### Calculated ionisation energy and electron affinity of sheets that contain bismuth

The following table gathers calculated ionisation energy and electron affinity for 6 sheets that contain bismuth. The calculations were performed in VASP 6.6.1 at the PBE+D4 level.

\begin{tabular}{lrrr}
\hline
crystal & form & ionisation energy (eV) & electron affinity (eV) \\
\hline
BiClO & 2 layers & 7.451 & 4.774 \\
Bi2S3 & single layer & 6.407 & 5.267 \\
Bi2Se2S & turned 180°, Se over Bi & 5.636 & 5.049 \\
Bi2Se3 & parallel, Se over Bi & 5.630 & 5.021 \\
Bi2Te2Se & 3 layers & 5.022 & 4.634 \\
Bi2Te3 & 3 layers & 4.920 & 4.460 \\
\hline
\end{tabular}

The electron affinity ranges from 4.460 eV for Bi2Te3 to 5.267 eV for Bi2S3. On the whole, crystals with a larger electron affinity also have a higher ionisation energy, though the tendency is not without exceptions. The tendency does not hold for Bi2Se2S and BiClO. Although the electron affinity of Bi2Se2S is larger (5.049 eV as against 4.774 eV), its ionisation energy of 5.636 eV is lower than the 7.451 eV of BiClO.